Sheets that contain hafnium compared by band gap, energy above the bulk, density of states near the Fermi level and work function

What follows is a table of band gap, energy above the bulk, density of states near the Fermi level and work function for 6 sheets that contain hafnium, all of it calculated with LDA in SIESTA.

```
crystal         form  band gap (eV)  energy above the bulk (J/m²)  DOS within 0.2 eV of the Fermi level (states/eV per atom)  work function (eV)
HfTaSe4     3 layers           0.00                         0.348                                                        0.4                 5.2
HfTe2       5 layers           0.00                         0.380                                                        0.3                 5.0
HfTiTe2Se2  2 layers           0.00                         0.357                                                        0.3                 5.2
HfTeSe      4 layers           0.00                         0.341                                                        0.2                 5.0
HfSnSe2S2   2 layers           0.00                         0.256                                                        0.2                 6.1
Hf3SnSe8    2 layers           0.00                         0.303                                                        0.2                 5.9
```

The energies above the bulk range from 0.256 J/m² for HfSnSe2S2 up to 0.380 J/m² for HfTe2. I see a general tendency for the energy above the bulk to be higher when the density of states near the Fermi level is higher. It is a tendency, not a law. The rule does not hold for HfTaSe4 compared with HfTe2. Its density of states near the Fermi level is higher (0.4 states/eV per atom versus 0.3 states/eV per atom), but its energy above the bulk is lower (0.348 J/m² versus 0.380 J/m²).